**Crystals of space group I4/mmm compared by Young's modulus, bulk modulus and formation energy**

The table below lists the Young's modulus, bulk modulus and formation energy of 10 crystals of space group I4/mmm. I calculated all values with SevenNet-0 in SevenNet 0.13.0.

| crystal | Young's modulus (GPa) | bulk modulus (GPa) | formation energy (eV/atom) |
|---|---|---|---|
| Ba4CaO5 | 77 | 57.40 | -2.584 |
| CoNi2Sn6 | 55 | 83.03 | -0.164 |
| MnAl4Ni | 101 | 126.20 | -0.385 |
| MnAl4Pt | 90 | 104.09 | -0.500 |
| CoNi2Ge6 | 51 | 104.27 | -0.212 |
| CoCu8 | 101 | 141.04 | 0.076 |
| TiAu8 | 31 | 140.95 | -0.175 |
| Bi2SeO2 | 66 | 76.25 | -1.021 |
| K2MgH4 | 46 | 29.14 | -0.299 |
| NbMo2 | 98 | 222.88 | -0.153 |

I see a general tendency for the formation energy to be higher when the bulk modulus is higher. It is a tendency, not a law. The tendency does not hold for MnAl4Ni compared with CoNi2Sn6. Although the bulk modulus of MnAl4Ni is higher (126.20 GPa against 83.03 GPa), its formation energy, -0.385 eV/atom, is lower than the -0.164 eV/atom of CoNi2Sn6. The highest formation energy in the table belongs to CoCu8, at 0.076 eV/atom, and the lowest to Ba4CaO5, at -2.584 eV/atom.